## Calculated density, net spin moment per atom, Fermi velocity and volume per atom of crystals that contain copper

The table below lists the density, net spin moment per atom, Fermi velocity and volume per atom of 6 crystals that contain copper. All values were calculated with PBEsol using GPAW.

```
crystal,density (g/cm³),net moment per atom (μB),mean Fermi velocity (×10⁵ m/s),volume per atom (Å³)
AlCoCu2 (P4mm),7.65,0.06,3.613,11.561
Co3Cu (I4/mmm),9.30,1.25,2.474,10.733
Co2NiCu (Pmm2),9.31,0.97,2.611,10.709
FeCuPt2 (P4/mmm),15.64,1.00,3.566,13.526
CoCu3 (Cu3Au type),9.25,0.30,2.271,11.203
ScTiCu2 (P4/mmm),5.97,0.15,2.401,15.301
```

The values of the net spin moment per atom extend from 0.06 μB, obtained for AlCoCu2, up to 1.25 μB, obtained for Co3Cu. The net spin moment per atom tends to be larger where the density is higher.

Comparison of AlCoCu2 with ScTiCu2 shows a departure from this pattern. The density of AlCoCu2 is higher (7.65 g/cm³ compared with 5.97 g/cm³), whereas its net spin moment per atom is smaller (0.06 μB compared with 0.15 μB). For Co3Cu and CoCu3 the density is practically the same, 9.30 g/cm³ against 9.25 g/cm³. The net spin moment per atom, however, is 1.25 μB in the one case and 0.30 μB in the other.